The table below lists the elastic constant C11, volume per atom and elastic constant C44 of 11 crystals of two elements, calculated with MACE-MPA-0 in MACE 0.3.16.

| crystal | C11 (GPa) | volume per atom (Å³) | C44 (GPa) |
|---|---|---|---|
| TaN (WC type) | 680 | 10.857 | 111 |
| Nb3W5 (Im-3m) | 511 | 16.767 | 86 |
| TaPt3 (Cu3Au type) | 329 | 15.862 | 70 |
| Cu3Ir (P6_3/mmc) | 245 | 12.637 | 39 |
| TiGa (P4/mmm) | 208 | 15.708 | 111 |
| La2O3 (P-3m1) | 183 | 16.513 | 56 |
| InP (rock salt) | 146 | 21.100 | 30 |
| NbFe3 (Cu3Au type) | 109 | 12.594 | 78 |
| TiAg3 (Cu3Au type) | 95 | 17.904 | 37 |
| Al3Cu4 (I4/mmm) | 89 | 13.248 | 79 |
| Li9Pb4 (P6_3/mmc) | 41 | 20.543 | 8 |

- The data suggest an inverse tendency: where the elastic constant C44 is higher, the volume per atom is usually smaller.
- Nb3W5 and Cu3Ir go against this tendency. Nb3W5 has the higher elastic constant C44 of the two (86 GPa against 39 GPa). Yet its volume per atom is larger: 16.767 Å³ against 12.637 Å³.
- A further exception concerns TiGa and NbFe3: TiGa has the higher elastic constant C44 (111 GPa against 78 GPa), yet its volume per atom is larger than that of NbFe3 (15.708 Å³ against 12.594 Å³).
- InP shows the largest volume per atom in the set, 21.100 Å³, while the smallest volume per atom, 10.857 Å³, is found for TaN.